The minimum optical phonon frequency and Young's modulus of the 12 crystals that contain aluminium in the following table are calculated values, obtained with MACE-MPA-0 as implemented in MACE.

```
crystal       structure  min. optical phonon at Γ (cm⁻¹)  Young's modulus (GPa)
Ca3AlN3          P4/mmm                           105.49                  103.1
Al4CoCu            C2/m                            98.59                  108.3
Al4CuPt3             R3                            83.47                  167.0
MgSc2Al2CdO8         Pm                            80.92                  146.8
Al5CoRu4         P4/mmm                            78.53                  293.7
CrAlFeSb           P2_1                            75.72                   97.6
Al3In3Ni4          P2/m                            57.65                  144.6
AlGa3Sb2As2         R3m                            40.75                   67.3
AlGa7P6N2           R3m                            39.31                  111.9
Al2Ga3InSb6        P3m1                            26.76                   60.9
TiAl3Co3Mo         R-3m                           -55.94                  158.5
AlInO3             R-3c                          -147.15                  136.6
```

The minimum optical phonon frequency ranges from -147.15 cm⁻¹ for AlInO3 up to 105.49 cm⁻¹ for Ca3AlN3. No consistent pattern links the Young's modulus to the minimum optical phonon frequency among the crystals listed.

As is customary, imaginary phonon frequencies appear in the table as negative numbers, and each of them signals that the structure cannot be stable as it stands. Whether every crystal listed here can be made is not something these calculations reveal, and some are known only as computed structures.